The c-axis lattice thermal conductivity at 300 K, density and lattice parameter a of crystals of space group I-42d that contain arsenic

For 6 crystals of space group I-42d that contain arsenic, the table gives the c-axis lattice thermal conductivity at 300 K, density and lattice parameter a. These are calculated values, obtained with PET-OMAD-S in UPET. Note that the mean atomic mass comes from the formula alone, not from the calculations.

```
crystal,mean atomic mass (u),c-axis lattice thermal conductivity at 300 K (W/(m K)),density (g/cm³),a (Å)
BeGeAs2,57.87,35.36,4.9,5.38
ZnGeAs2,71.96,16.29,5.3,5.66
CdGeAs2,83.72,5.69,5.6,5.95
In2AsP,83.88,31.56,5.2,5.99
In2SbAs,106.58,9.35,5.7,6.31
In2BiAs,128.39,3.07,6.5,6.42
```

Of all the crystals listed, In2BiAs has the largest lattice parameter a (6.42 Å) and BeGeAs2 the smallest (5.38 Å). The crystals follow one and the same order in mean atomic mass and in lattice parameter a, without a single exception. Taking only the 3 crystals that contain indium, the mean lattice parameter a is 6.24 Å. The remaining crystals average 5.66 Å.